Computed values: elastic constant C13, maximum zone-centre phonon frequency without LO shift and elastic constant C11 of crystals that contain iron

This table holds calculated elastic constant C13, maximum zone-centre phonon frequency without LO shift and elastic constant C11 for 7 crystals that contain iron. The method was SevenNet-l3i5, run in SevenNet 0.13.0.

| crystal | C13 (GPa) | max. phonon at Γ, no LO shift (cm⁻¹) | C11 (GPa) |
|---|---|---|---|
| Fe3Ni3Pt2 (P-4m2) | 152.2 | 216.95 | 213.0 |
| Fe3Co2Ni (P-3m1) | −9.6 | 260.62 | 224.6 |
| Ga2FeAu (P4/mmm) | 110.2 | 240.01 | 159.2 |
| FePt3Si4 (R3) | 201.1 | 344.37 | 217.6 |
| Cr2FeRuN (P4/mmm) | 130.2 | 659.65 | 316.9 |
| ScFe2RuO6 (R3) | 134.3 | 599.23 | 248.8 |
| MnFeNi3Pd3 (P-4m2) | 130.3 | 276.95 | 187.3 |

Of all the crystals here, Cr2FeRuN has the highest elastic constant C11: 316.9 GPa. At the other end sits Ga2FeAu, with 159.2 GPa. Here elastic constant C11 and maximum zone-centre phonon frequency without LO shift mostly rise together. A higher elastic constant C11 usually comes with a higher maximum zone-centre phonon frequency without LO shift. Fe3Ni3Pt2 and Ga2FeAu break the pattern. With 213.0 GPa against 159.2 GPa, Fe3Ni3Pt2 has the higher elastic constant C11. Its maximum zone-centre phonon frequency without LO shift of 216.95 cm⁻¹ is lower than the 240.01 cm⁻¹ of Ga2FeAu.